**Calculated layer spacing, minimum direct gap and energy above the bulk for sheets that contain aluminium**

The layer spacing, minimum direct gap and energy above the bulk shown here were obtained from rVV10 calculations in the unnamed code for 6 sheets that contain aluminium.

| crystal | form | layer spacing (Å) | minimum direct gap (eV) | energy above the bulk (J/m²) |
|---|---|---|---|---|
| AlN | 2 layers | 3.02 | 3.1 | 0.57 |
| AlIn3Se4 | 2 layers | 4.98 | 1.5 | 0.45 |
| Al2Se5 | 4 layers | 6.29 | 1.4 | 0.36 |
| AlB3P4 | 2 layers | 7.19 | 0.3 | 0.39 |
| Al2GaTe3 | 2 layers | 7.56 | 1.5 | 0.32 |
| Al2Si4O11 | 2 layers | 9.34 | 4.0 | 0.26 |

Across the table, the minimum direct gap did not follow the energy above the bulk in any clear way. The minimum direct gap ranged from 0.3 eV for AlB3P4 to 4.0 eV for Al2Si4O11.